**Calculated mean nearest-neighbour distance and surface energy for films that contain gallium**

The table below lists mean nearest-neighbour distance and surface energy for 8 films that contain gallium, all calculated with PET-MAD-S 1.6 in UPET.

```
crystal,crystal structure,film,mean nearest-neighbour distance (Å),surface energy (J/m²)
CaZrGa2Pb2(010),Amm2,6.5 Å,2.89,0.9
GaPt(001),P2_13,9.9 Å,2.55,1.2
AlGaIn2As3P(010),Cm,6.2 Å,2.45,0.7
GaAlAs2(11-20),R3m,6.0 Å,2.44,0.8
GaAgSe2(110),I-42d,8.6 Å,2.43,0.4
Al2Ga2InAs5(010),Cm,4.1 Å,2.42,0.6
Al3Ga2As5(11-20),R3m,4.1 Å,2.39,0.6
AlGaPN(11-20),R3m,6.9 Å,1.92,0.6
```

Sorting by surface energy mostly sorts by mean nearest-neighbour distance as well: crystals with a higher surface energy generally show a larger mean nearest-neighbour distance. Al3Ga2As5(11-20) and GaAgSe2(110) are a case where it does not hold. Al3Ga2As5(11-20) has 0.6 J/m² for surface energy and GaAgSe2(110) has 0.4 J/m², yet the mean nearest-neighbour distance of Al3Ga2As5(11-20) is smaller, at 2.39 Å against 2.43 Å. For surface energy, the range runs from 0.4 J/m² for GaAgSe2(110) up to 1.2 J/m² for GaPt(001).